Listed here are 15 crystals that contain lead with their formation energy and maximum zone-centre phonon frequency without LO shift, as calculated with r2SCAN in the unnamed plane-wave code.

```
crystal                    formation energy (eV/atom)  max. phonon at Γ, no LO shift (cm⁻¹)
YNbPb2O6 (Fm-3m)                               -2.451                                   845
ScPb2BiO6 (Fm-3m)                              -1.741                                   764
Si3Ge2PbC2 (P3m1)                               0.224                                   736
ZrTi2Pb3O9 (Pmm2)                              -2.594                                   735
SnPbO3 (cubic perovskite)                      -1.546                                   684
MgBePb2As4 (I-4)                               -0.180                                   486
GePbP2 (I-42d)                                  0.070                                   376
ZnPbP2 (I-42d)                                 -0.088                                   333
GePbAs2 (I-42d)                                 0.048                                   268
ZnCu2PbSe4 (I-42m)                             -0.412                                   219
HgPbTe2 (R3m)                                  -0.217                                   130
SnPb2Se3 (Immm)                                -0.587                                   130
CsRbPb2I6 (Pmn2_1)                             -1.337                                   117
SnPb3Te4 (C2/m)                                -0.447                                   107
PbSe (rock salt)                               -0.682                                    30
```

No crystal here exceeds the formation energy of Si3Ge2PbC2, which is 0.224 eV/atom, and none falls below that of ZrTi2Pb3O9, which is -2.594 eV/atom. I find no clear connection between maximum zone-centre phonon frequency without LO shift and formation energy among these crystals.